Values of density and Debye temperature calculated for crystals that contain gallium

The table lists the calculated density and Debye temperature of 8 crystals that contain gallium. All values were obtained with PET-MAD-S 1.6 in UPET 0.3.1. Whether every one of these crystals can be synthesised cannot be determined from such calculations, and some are known only as hypothetical structures.

```
crystal,structure,density (g/cm³),elastic Debye temperature (K)
Al2GaSbP2,P3m1,3.684,375.3
GaInCdS4,Ama2,4.068,240.7
Al2GaBN4,I-42m,4.239,933.5
Li2AlGaTe4,I-4,4.296,194.5
Al3Ga2As5,R3m,4.319,354.1
GaIn5P6,P3m1,4.628,302.9
Al2Ga3InN6,Pm,5.472,639.3
GaRu,CsCl type,10.523,378.7
```

The Debye temperature does not follow the density in any clear way for these crystals. Comparable values of the density are obtained for Al2GaBN4 and Al3Ga2As5 (4.239 g/cm³ and 4.319 g/cm³). Their Debye temperatures, however, are clearly different: 933.5 K for Al2GaBN4 and 354.1 K for Al3Ga2As5.